Crystals that contain nickel: maximum atomic spin moments

Using HISS in the unnamed code, I worked out the maximum atomic spin moments for 13 crystals that contain nickel, and these calculated values make up the table below. The column for mean atomic mass follows from the formula alone and did not need any calculation.

```json
[
  {"crystal": "GaNi3", "structure": "Cu3Au type", "max. spin moment of an atom (μB)": 0.55, "mean atomic mass (u)": 61.5},
  {"crystal": "Ga2Ni9Ge", "structure": "P-3m1", "max. spin moment of an atom (μB)": 0.59, "mean atomic mass (u)": 61.7},
  {"crystal": "GaNi9Ge2", "structure": "P-3m1", "max. spin moment of an atom (μB)": 0.67, "mean atomic mass (u)": 61.9},
  {"crystal": "LiNi8", "structure": "I4/mmm", "max. spin moment of an atom (μB)": 0.94, "mean atomic mass (u)": 52.9},
  {"crystal": "NiAgO2", "structure": "R-3m", "max. spin moment of an atom (μB)": 1.33, "mean atomic mass (u)": 49.6},
  {"crystal": "NiPt3", "structure": "Cu3Au type", "max. spin moment of an atom (μB)": 1.35, "mean atomic mass (u)": 161.0},
  {"crystal": "Al2NiS4", "structure": "C2/m", "max. spin moment of an atom (μB)": 1.62, "mean atomic mass (u)": 34.4},
  {"crystal": "Lu2NiO4", "structure": "I4/mmm", "max. spin moment of an atom (μB)": 1.66, "mean atomic mass (u)": 67.5},
  {"crystal": "NiO", "structure": "R-3m", "max. spin moment of an atom (μB)": 1.73, "mean atomic mass (u)": 37.3},
  {"crystal": "Mg2ZnNiO4", "structure": "Pm", "max. spin moment of an atom (μB)": 1.75, "mean atomic mass (u)": 29.6},
  {"crystal": "CoNi", "structure": "CsCl type", "max. spin moment of an atom (μB)": 2.13, "mean atomic mass (u)": 58.8},
  {"crystal": "Fe2NiPt5", "structure": "I4/mmm", "max. spin moment of an atom (μB)": 3.62, "mean atomic mass (u)": 143.2},
  {"crystal": "MnAlNi2", "structure": "Heusler", "max. spin moment of an atom (μB)": 4.22, "mean atomic mass (u)": 49.8}
]
```

The maximum atomic spin moment is largest for MnAlNi2, at 4.22 μB, and smallest for GaNi3, at 0.55 μB. No clear trend links the mean atomic mass to the maximum atomic spin moment in this set of results. The mean maximum atomic spin moment is 0.60 μB for the 3 crystals that contain gallium and 2.04 μB for all the others.